# Crystals that contain bromine compared by formation energy, mean nearest-neighbour distance and minimum direct gap

For 8 crystals that contain bromine, the formation energy, mean nearest-neighbour distance and minimum direct gap listed here come from calculations with WC, carried out in SIESTA 5.4.2. The mean atomic mass does not come from the calculations at all but simply from the composition in the formula.

| crystal | structure | formation energy (eV/atom) | mean nearest-neighbour distance (Å) | minimum direct gap (eV) | mean atomic mass (u) |
|---|---|---|---|---|---|
| Cs2BrF | Heusler | -2.320 | 3.448 | 4.87 | 91 |
| K2BrCl | R-3m | -2.083 | 3.186 | 4.71 | 48 |
| K3BrCl2 | Immm | -2.073 | 3.148 | 4.85 | 45 |
| Na3I2Br | P-3m1 | -1.590 | 3.117 | 3.51 | 67 |
| Rb3SbBr6 | Fm-3m | -1.576 | 3.085 | 2.77 | 86 |
| K3SbBr6 | Fm-3m | -1.536 | 3.054 | 2.80 | 72 |
| InTl2Br3 | Cmmm | -0.947 | 3.381 | 1.19 | 127 |
| PbSbS2Br | C2/m | -0.578 | 2.753 | 1.24 | 95 |

InTl2Br3 has the smallest minimum direct gap in the table (1.19 eV), and Cs2BrF the largest (4.87 eV). In most cases, the crystals with the larger minimum direct gap turn out to be the ones with the lower formation energy.

The trend does not always hold. K3BrCl2 has a larger minimum direct gap than K2BrCl (4.85 eV against 4.71 eV), yet its formation energy is higher: -2.073 eV/atom compared with -2.083 eV/atom. Averaged over the 3 crystals that contain antimony, the minimum direct gap comes to 2.27 eV. The remaining crystals average 3.83 eV.